Results: mean nearest-neighbour distance and surface energy of films with (100) faces

This section reports the mean nearest-neighbour distance and surface energy of 11 films with (100) faces. The values were calculated with MACE, using MACE-MPA-0.

| crystal | crystal structure | film | mean nearest-neighbour distance (Å) | surface energy (J/m²) |
|---|---|---|---|---|
| W4Mo(100) | C2/m | 19.3 Å | 2.693 | 3.6 |
| TaW(100) | Cmmm | 9.6 Å | 2.738 | 3.3 |
| WMo3(100) | C2/m | 8.9 Å | 2.684 | 2.9 |
| ZrHfNbN3(100) | P2_1/m | 11.2 Å | 2.144 | 2.2 |
| Al2Fe(100) | I4/mmm | 8.9 Å | 2.486 | 2.0 |
| Co3PdGe4(100) | C2/m | 5.8 Å | 2.379 | 1.8 |
| SiGeO4(100) | Cmmm | 9.2 Å | 1.788 | 1.2 |
| Lu2Al2SiGe(100) | Imm2 | 7.9 Å | 2.603 | 0.9 |
| ZrTiO4(100) | Pmma | 5.8 Å | 1.943 | 0.6 |
| Al5SbAs4(100) | I-4m2 | 8.2 Å | 2.473 | 0.6 |
| TiGeO4(100) | I-4m2 | 3.7 Å | 1.837 | 0.5 |

The mean nearest-neighbour distances range from 1.788 Å for SiGeO4(100) to 2.738 Å for TaW(100). In general, the mean nearest-neighbour distance is larger where the surface energy is higher. Compare ZrHfNbN3(100) and Lu2Al2SiGe(100): the surface energy is higher for ZrHfNbN3(100) (2.2 J/m² against 0.9 J/m²), whereas the mean nearest-neighbour distance of ZrHfNbN3(100) is smaller (2.144 Å against 2.603 Å). This does not follow the tendency. For SiGeO4(100) and Al5SbAs4(100), the tendency is not followed either. SiGeO4(100) is found to have the higher surface energy of the two (1.2 J/m² and 0.6 J/m², respectively), whereas the mean nearest-neighbour distance calculated for SiGeO4(100) (1.788 Å) is smaller than that calculated for Al5SbAs4(100) (2.473 Å).